All entries are calculated values: the elastic constant C12, band gap and lattice parameter c of 7 crystals of space group I-42m that contain selenium, computed with r2SCAN using the unnamed code.

| crystal | C12 (GPa) | band gap (eV) | c (Å) |
|---|---|---|---|
| Cu2HgSiSe4 | 56.78 | 0.23 | 10.88 |
| Mg2GaAgSe4 | 46.33 | 2.00 | 11.33 |
| Li2HgSiSe4 | 36.77 | 1.60 | 11.53 |
| Ga4GeSb2Se | 39.92 | 0.33 | 11.91 |
| Al4GeSb2Se | 43.22 | 1.11 | 11.96 |
| Ca2GaAgSe4 | 39.23 | 1.75 | 12.15 |
| In4GeSb2Se | 36.12 | 0.00 | 12.80 |

A higher elastic constant C12 is, for most entries, accompanied by a smaller lattice parameter c. This does not apply to every pair. Al4GeSb2Se has a higher elastic constant C12 than Li2HgSiSe4 (43.22 GPa and 36.77 GPa) and nevertheless a larger lattice parameter c (11.96 Å and 11.53 Å).